# Band gap, electron affinity and ionisation energy for a set of films with (11-20) faces that contain silicon

The table below lists the band gap, electron affinity and ionisation energy of 9 films with (11-20) faces that contain silicon, all calculated with LDA in GPAW 26.7.0.

```
crystal           crystal structure             film  band gap (eV)  electron affinity (eV)  ionisation energy (eV)
SiGe2Sn(11-20)                 P3m1  6.1 Å, H-capped           1.76                     3.4                    5.14
Si2Ge2SnC(11-20)               P3m1            3.8 Å           0.59                     4.5                    5.11
In2SiS(11-20)                   R3m            6.4 Å           0.27                     4.8                    5.11
Si(11-20)                  P6_3/mmc  7.6 Å, H-capped           1.56                     3.5                    5.02
Si3Ge(11-20)                   P3m1  9.6 Å, H-capped           1.18                     3.6                    4.77
SiGe3(11-20)                    R3m  5.9 Å, H-capped           1.33                     3.4                    4.74
Si2Ge3Sn(11-20)                P3m1  6.0 Å, H-capped           1.48                     3.2                    4.69
SiGeSn2(11-20)                  R3m  8.4 Å, H-capped           0.70                     3.9                    4.64
HfSiC2(11-20)                  P3m1            5.0 Å           0.45                     3.5                    3.93
```

For the electron affinity, the extremes are In2SiS(11-20) (4.8 eV) and Si2Ge3Sn(11-20) (3.2 eV), the former being the largest and the latter the smallest. The electron affinity and the band gap tend to move in opposite directions: a larger electron affinity mostly goes with a smaller band gap. Compare Si(11-20) with SiGe3(11-20). The electron affinity is 3.5 eV for Si(11-20) and 3.4 eV for SiGe3(11-20), so Si(11-20) has the larger electron affinity, but its band gap is larger: 1.56 eV against 1.33 eV. A further exception is SiGeSn2(11-20), which has a larger electron affinity than HfSiC2(11-20) (3.9 eV compared with 3.5 eV) but a larger band gap (0.70 eV compared with 0.45 eV).